The following table contains calculated values of the densities of states near the Fermi level for 14 crystals that contain magnesium. The calculations were performed in FLEUR with LDA. The calculations were performed on structures that had been relaxed beforehand with r2SCAN. The values of mean atomic mass were taken from the formulas and are not outputs of the calculations.

| crystal | structure | mean atomic mass (u) | DOS within 0.2 eV of the Fermi level (states/eV per atom) |
|---|---|---|---|
| MgAu2 | I4/mmm | 139.4 | 0.314 |
| La2Mg3Cd5 | Amm2 | 91.3 | 0.719 |
| MgAuP | P4/nmm | 84.1 | 0.123 |
| Y2Mg3Cd5 | Amm2 | 81.3 | 0.559 |
| MgCuSb | half-Heusler | 69.9 | 0.151 |
| MgGa3 | Cu3Au type | 58.4 | 0.347 |
| La2MgWO6 | R-3 | 58.2 | 0.438 |
| LaMg3 | Fm-3m | 53.0 | 0.552 |
| MgScGe | P6_3/mmc | 47.3 | 0.480 |
| Mg2InN | R-3m | 44.4 | 0.275 |
| Mg2Cu | antifluorite | 37.4 | 0.457 |
| YMg2PC | P4mm | 36.1 | 0.093 |
| MgVN2 | P6_3/mmc | 25.8 | 0.602 |
| MgH2 | fluorite | 8.8 | 0.088 |

At 0.719 states/eV per atom, the density of states near the Fermi level of La2Mg3Cd5 is the highest in this set. That of MgH2, at 0.088 states/eV per atom, is the lowest. The values of mean atomic mass do not follow those of density of states near the Fermi level in any recognizable pattern here. Separating the 3 crystals that contain lanthanum from the rest gives mean densities of states near the Fermi level of 0.570 states/eV per atom and 0.317 states/eV per atom, respectively.